Below are 6 crystals of the CdI2 type with their density of states near the Fermi level, mean nearest-neighbour distance, lattice parameter c and Fermi velocity. The values come from PBEsol calculations in GPAW.

| crystal | DOS within 0.2 eV of the Fermi level (states/eV per atom) | mean nearest-neighbour distance (Å) | c (Å) | mean Fermi velocity (×10⁵ m/s) |
|---|---|---|---|---|
| W2C | 0.5 | 2.113 | 4.649 | 6.90 |
| V2B | 0.8 | 2.091 | 4.552 | 3.04 |
| IrRu2 | 0.9 | 2.644 | 6.564 | 6.03 |
| RhRu2 | 1.0 | 2.628 | 6.544 | 5.46 |
| CoRu2 | 1.4 | 2.561 | 6.294 | 3.92 |
| Pt2Rh | 1.8 | 2.715 | 6.708 | 3.68 |

If the table is sorted by lattice parameter c, it is also sorted by mean nearest-neighbour distance, with no exceptions. For the 3 crystals that contain ruthenium, the mean lattice parameter c is 6.467 Å. The remaining crystals give 5.303 Å.